# Table of mean nearest-neighbour distance and density for crystals of space group P6_3/m

The table lists the mean nearest-neighbour distance and density of 16 crystals of space group P6_3/m, calculated with MACE-MPA-0 in MACE 0.3.16. Unlike the other columns, the mean atomic mass follows directly from the formula.

| crystal | mean nearest-neighbour distance (Å) | density (g/cm³) | mean atomic mass (u) |
|---|---|---|---|
| Nb3Te4 | 2.8168 | 7.09 | 112.73 |
| Sb3Te4 | 2.9932 | 5.99 | 125.10 |
| DyH3O3 | 1.1805 | 5.73 | 30.50 |
| Sn3N4 | 2.0467 | 5.73 | 58.88 |
| Y3Cu2 | 2.8074 | 5.40 | 78.76 |
| GdH3O3 | 1.1867 | 5.37 | 29.75 |
| LaBr3 | 3.0826 | 4.85 | 94.66 |
| Sr3MnN3 | 2.1412 | 4.42 | 51.40 |
| LaH3O3 | 1.2031 | 4.34 | 27.13 |
| GdCl3 | 2.8092 | 4.31 | 65.90 |
| YH3O3 | 1.1817 | 3.76 | 19.99 |
| LaCl3 | 2.9608 | 3.72 | 61.31 |
| Ga2P3H3O9 | 1.5339 | 3.00 | 22.32 |
| Fe2P3H3O9 | 1.5377 | 2.59 | 20.68 |
| Al2P3H3O9 | 1.5234 | 2.44 | 17.29 |
| Sc2P3H3O9 | 1.5476 | 2.27 | 19.40 |

In most cases, a crystal with a larger mean nearest-neighbour distance also has a higher mean atomic mass. One exception is Sc2P3H3O9. It has a larger mean nearest-neighbour distance than DyH3O3, 1.5476 Å against 1.1805 Å, but a lower mean atomic mass, 19.40 u against 30.50 u.

The tendency also fails for Fe2P3H3O9 compared with GdH3O3. Although Fe2P3H3O9 has a larger mean nearest-neighbour distance, 1.5377 Å against 1.1867 Å, its mean atomic mass is lower: 20.68 u against 29.75 u. With almost equal mean nearest-neighbour distance, 2.8168 Å for Nb3Te4 and 2.8092 Å for GdCl3, the two differ clearly in mean atomic mass: 112.73 u against 65.90 u. At 3.0826 Å, the mean nearest-neighbour distance of LaBr3 is the largest in the table. That of DyH3O3, at 1.1805 Å, is the smallest.

These calculations say nothing about whether every crystal listed can be made, and some are known only on paper.